**Table of degree of spin polarisation near the Fermi level and net spin moment per atom, crystals that contain cadmium**

This entry records calculated degree of spin polarisation near the Fermi level and net spin moment per atom for 8 crystals that contain cadmium. All values were obtained with WC as implemented in FLEUR. The crystal structures were relaxed beforehand with PBEsol.

| crystal | degree of spin polarisation (%) | net moment per atom (μB) |
|---|---|---|
| CdFeSO (R3m) | 53.00 | 0.92 |
| MnAlCdCu (P4mm) | 8.36 | 0.65 |
| Mn3CdGe2 (P6/mmm) | 37.67 | 1.14 |
| Cd2Fe3Co3C2 (P4mm) | 61.15 | 0.54 |
| CdFePtPb (P4mm) | 67.67 | 0.67 |
| MnCdFePb (P4mm) | 61.67 | 1.49 |
| VCd3 (I4/mmm) | 33.42 | 0.81 |
| CdCo (P6/mmm) | 48.00 | 0.65 |

Of the crystals in the table, MnCdFePb has the largest net spin moment per atom (1.49 μB) and Cd2Fe3Co3C2 the smallest (0.54 μB). The degree of spin polarisation near the Fermi level and the net spin moment per atom do not appear to be related in any clear way here. Averaged over the 3 crystals that contain manganese, the net spin moment per atom is 1.09 μB. For the others the average is 0.72 μB.